# Results for crystals that contain zirconium: density and volume per atom

Using VASP 6.6.1 at the optPBE-vdW level, I obtained the density and volume per atom of 16 crystals that contain zirconium, as listed below. I cannot tell from these calculations whether every crystal here can actually be made. Some of them are known only on paper.

<table>
<tr><th>crystal</th><th>structure</th><th>density (g/cm³)</th><th>volume per atom (Å³)</th></tr>
<tr><td>Zr2TiSe4S2</td><td>P-3m1</td><td>4.6</td><td>24.28</td></tr>
<tr><td>Zr3SeS5</td><td>R3</td><td>3.9</td><td>24.15</td></tr>
<tr><td>ZrMoTe2S2</td><td>P-6m2</td><td>5.9</td><td>23.56</td></tr>
<tr><td>ZrTi</td><td>WC type</td><td>5.6</td><td>20.51</td></tr>
<tr><td>ZrTi</td><td>P-3m1</td><td>5.7</td><td>20.42</td></tr>
<tr><td>ZrTi</td><td>P-6m2</td><td>5.7</td><td>20.39</td></tr>
<tr><td>ScZr3S4</td><td>Pm-3m</td><td>5.1</td><td>18.11</td></tr>
<tr><td>BaZrO3</td><td>cubic perovskite</td><td>6.0</td><td>15.18</td></tr>
<tr><td>ZrO2</td><td>C2/m</td><td>4.5</td><td>15.18</td></tr>
<tr><td>Zr3SnO8</td><td>Cm</td><td>4.8</td><td>15.08</td></tr>
<tr><td>ZrSnO4</td><td>C2/m</td><td>5.1</td><td>14.98</td></tr>
<tr><td>Ba2ZrSnO6</td><td>Fm-3m</td><td>6.5</td><td>14.88</td></tr>
<tr><td>ZrNbW2N2</td><td>Amm2</td><td>11.6</td><td>13.81</td></tr>
<tr><td>ZrW2MoN2</td><td>Amm2</td><td>11.9</td><td>13.50</td></tr>
<tr><td>ZrVW2N2</td><td>Amm2</td><td>11.4</td><td>13.04</td></tr>
<tr><td>ZrN</td><td>rock salt</td><td>7.1</td><td>12.25</td></tr>
</table>

In most cases, the crystal with the larger volume per atom has the lower density. One counterexample is ZrMoTe2S2 compared with Zr3SnO8. Its volume per atom is larger (23.56 Å³ versus 15.08 Å³), while its density is higher (5.9 g/cm³ versus 4.8 g/cm³). The mean atomic mass explains this. For ZrMoTe2S2 it is 84.42 u, for Zr3SnO8 only 43.36 u, which outweighs the larger volume per atom of ZrMoTe2S2 and makes ZrMoTe2S2 the denser crystal.